Calculations with GFN1-xTB in tblite 0.8.0 yield the Debye temperature and shear modulus for 16 crystals of space group P-43m. These values make up the table. The formula alone fixes the mean atomic mass listed in the table.

```
crystal   elastic Debye temperature (K)  mean atomic mass (u)  shear modulus (GPa)
Ag4Br3Cl                            113                    88                    5
Ag3AuCl4                            117                    83                    5
In4AsN3                             200                    72                   16
In4P3N                              261                    71                   25
Ge7C                                322                    65                   36
Ga3BAs4                             301                    65                   32
Si3Ge4Sn                            316                    62                   32
GaAl3As4                            307                    56                   28
Si4Ge3Sn                            342                    56                   34
Si5Ge3                              416                    45                   41
B4As3P                              725                    37                  130
Al4AsP3                             437                    34                   36
B4SbP3                              738                    32                  115
B4AsP3                              867                    26                  133
B4AsN3                             1180                    20                  217
Si3C5                              1152                    18                  172
```

The 5 crystals that contain boron have a mean shear modulus of 125 GPa. The others average 39 GPa. The shear modulus broadly follows the Debye temperature. Compare GaAl3As4 with Ga3BAs4. The Debye temperature is 307 K for GaAl3As4 and 301 K for Ga3BAs4. The shear modulus, however, is 28 GPa for GaAl3As4 and 32 GPa for Ga3BAs4, so it is lower for GaAl3As4.